Calculated volume per atom and density of 10 crystals of space group Pmmm that contain hydrogen. Method PBE, program VASP 6.6.1.

```
crystal	volume per atom (Å³)	density (g/cm³)
AlH2	17.82	0.90
Na3H	28.96	1.00
Cs3H	76.15	2.18
Na4HF3	13.22	2.35
CaInH	26.96	3.20
ZrH4	9.46	3.34
Zr2H3	14.69	4.19
LiTmH4	8.92	5.58
Be3ReH	9.07	7.84
Hf2H3	14.43	8.29
```

Crystals with a higher density mostly have a smaller volume per atom. An exception is Cs3H: its density is higher than that of AlH2 (2.18 g/cm³ against 0.90 g/cm³), yet its volume per atom is larger (76.15 Å³ against 17.82 Å³). Heavier atoms on average (99.9 u for Cs3H, 9.7 u for AlH2) make Cs3H the denser crystal, even with more volume per atom. The same holds for Zr2H3 against Na4HF3, where the density is higher for Zr2H3 (4.19 g/cm³ against 2.35 g/cm³) while the volume per atom is larger (14.69 Å³ against 13.22 Å³). Zr2H3 takes up more volume per atom than Na4HF3 yet is denser. The reason is the mean atomic mass, 37.1 u against 18.7 u.

Volumes from PBE tend to be slightly too large, which makes the densities slightly too low.